For this entry we calculated the maximum shift of a host atom, outward shift of the neighbours and defect formation energy of 12 point defects in crystals that contain germanium, using PBEsol as implemented in VASP.

| crystal | crystal structure | defect | max. shift of a host atom (Å) | mean outward shift of neighbours (Å) | defect formation energy (eV) |
|---|---|---|---|---|---|
| GeSiC2 | P3m1 | Si-on-Ge antisite (site 1 of 2), −1% biaxial strain in the (0001) plane, cell of 32 atoms | 0.1 | -0.1 | -1.376 |
| Si14GeSn | P-42m | Ge-on-Si antisite (site 4 of 5), cell of 32 atoms | 0.0 | 0.0 | 0.012 |
| SiGe | wurtzite | Si-on-Ge antisite, cell of 36 atoms | 0.0 | 0.0 | 0.025 |
| Si5GeSn2 | Amm2 | Si-on-Ge antisite, cell of 32 atoms | 0.0 | 0.0 | 0.037 |
| Cs2Ge2Br3Cl3 | Cm | Br-on-Cl antisite (1-fold site), cell of 30 atoms | 0.1 | 0.1 | 0.260 |
| Si6GeSn | P-42m | Sn-on-Ge antisite, cell of 32 atoms | 0.1 | 0.1 | 0.326 |
| ZnCu6Ge | P-6m2 | Cu vacancy (site 1 of 2), cell of 23 atoms | 0.1 | 0.0 | 0.731 |
| Si11Ge3 | R3m | Ge vacancy (next to 4 Ge), cell of 41 atoms | 0.5 | -0.4 | 2.168 |
| Si8Ge3C5 | P-4 | C vacancy (site 4 of 4), cell of 31 atoms | 0.1 | 0.1 | 2.270 |
| Si11Ge | Pmm2 | Si vacancy (site 5 of 7), cell of 23 atoms | 0.4 | -0.2 | 3.137 |
| Pd2Pt2SiGe | Pmmm | Pt-on-Si antisite, cell of 24 atoms | 0.4 | 0.1 | 3.485 |
| Si2Ge3SnN8 | Imm2 | Sn-on-Si antisite, cell of 28 atoms | 0.2 | 0.2 | 3.836 |

The highest defect formation energy belongs to the Sn-on-Si antisite in Si2Ge3SnN8, with 3.836 eV, and the lowest defect formation energy to the Si-on-Ge antisite in GeSiC2, with -1.376 eV. If you sort by defect formation energy, you will see the maximum shift of a host atom climb along with it for most of the crystals, though not for every one. Take the Si-on-Ge antisite in Si5GeSn2 (defect formation energy 0.037 eV, maximum shift of a host atom 0.0 Å) and the Si-on-Ge antisite in GeSiC2 (defect formation energy -1.376 eV, maximum shift of a host atom 0.1 Å). The first has the higher defect formation energy, but its maximum shift of a host atom is smaller, which goes against the trend.

The defect energies refer to neutral defects, with atoms exchanged with the pure elements.